**Crystals of three elements: density of states near the Fermi level and Fermi velocity**

Calculated with PBE in FLEUR MaX-R8.1, the density of states near the Fermi level and Fermi velocity of 10 crystals of three elements are summarized in the following table. For the geometries, we relied on an earlier relaxation with PBEsol.

| crystal | DOS within 0.2 eV of the Fermi level (states/eV per atom) | mean Fermi velocity (×10⁵ m/s) |
|---|---|---|
| Co2AgSn (F-43m) | 1.346 | 2.2 |
| VFeC (P3m1) | 0.982 | 2.2 |
| TiCoIr2 (P4mm) | 1.035 | 2.4 |
| BaLu2Ti (P-6m2) | 1.170 | 2.7 |
| PtWSi (half-Heusler) | 1.147 | 2.9 |
| CoNi2Cu (P-6m2) | 1.143 | 2.9 |
| LaMnZn2 (P4/mmm) | 0.768 | 3.7 |
| ZnNi2Pb (Heusler) | 0.540 | 6.0 |
| Nb2CN (R-3m) | 0.314 | 7.2 |
| AlMoC2 (P-6m2) | 0.233 | 7.7 |

The density of states near the Fermi level ranges from 0.233 states/eV per atom for AlMoC2 to 1.346 states/eV per atom for Co2AgSn. A higher density of states near the Fermi level mostly goes together with a lower Fermi velocity. For PtWSi and VFeC, the trend does not hold: the density of states near the Fermi level is 1.147 states/eV per atom for PtWSi and 0.982 states/eV per atom for VFeC, whereas the Fermi velocity is 2.9 ×10⁵ m/s and 2.2 ×10⁵ m/s, respectively, so the Fermi velocity of PtWSi is higher. Separating the 3 crystals that contain carbon from the rest gives mean densities of states near the Fermi level of 0.510 states/eV per atom and 1.021 states/eV per atom, respectively.